## Distance to the site's neighbours and change in volume per atom across point defects in crystals that contain tellurium

GPAW calculations with PBE+D3(BJ) gave the distance to the site's neighbours and change in volume per atom of the 6 point defects in crystals that contain tellurium set out in the table.

```
crystal	crystal structure	defect	mean distance to neighbours (Å)	change in volume (%)
Ga8Te2Se5S	P3m1	16.7% Br	2.644	-0.7
Mo2TeS3	P-6m2	Sb-doped, cell of 36 atoms	2.775	-0.6
Te	P3_221	5.56% I, +1% biaxial strain in the (0001) plane	3.171	0.6
Mo4Te5Se3	Pm	25% In	2.953	4.2
MoTeS	P-3m1	Se-doped, cell of 24 atoms	2.540	0.8
As2Te3	C2/m	I-doped, cell of 30 atoms	3.159	0.6
```

As far as this table goes, knowing the change in volume per atom of a crystal tells one little about its distance to the site's neighbours. The change in volume per atom is largest for Mo4Te5Se3 with 25% In (4.2 %) and smallest for Ga8Te2Se5S with 16.7% Br (-0.7 %). Averaged over the 3 crystals that contain sulfur, the change in volume per atom is -0.2 %. For the remainder the average is 1.8 %.